# Bulk modulus, electron mean free path at 300 K and electron–phonon coupling constant of crystals of space group Fm-3m that contain tin

For 6 crystals of space group Fm-3m that contain tin, the bulk modulus, electron mean free path at 300 K and electron–phonon coupling constant were calculated with PBEsol in the unnamed code and are given in the table.

\begin{tabular}{lrrr}
\hline
crystal & bulk modulus (GPa) & electron mean free path at 300 K (nm) & electron–phonon coupling λ \\
\hline
Au7Sn & 152 & 9 & 0.43 \\
Rh7Sn & 264 & 7 & 0.35 \\
Pt7Sn & 257 & 4 & 0.34 \\
InAg6Sn & 102 & 15 & 0.33 \\
InCu6Sn & 133 & 15 & 0.29 \\
InPd6Sn & 176 & 8 & 0.28 \\
\hline
\end{tabular}

Among these crystals, the bulk modulus is highest for Rh7Sn (264 GPa) and lowest for InAg6Sn (102 GPa). A longer electron mean free path at 300 K mostly goes with a lower bulk modulus in this table. An exception appears when Rh7Sn is compared with Pt7Sn. With an electron mean free path at 300 K of 7 nm against 4 nm, Rh7Sn has the longer electron mean free path at 300 K, while its bulk modulus (264 GPa) is higher than that of Pt7Sn (257 GPa). For the 3 crystals that contain indium, the mean bulk modulus is 137 GPa, against 224 GPa for the rest.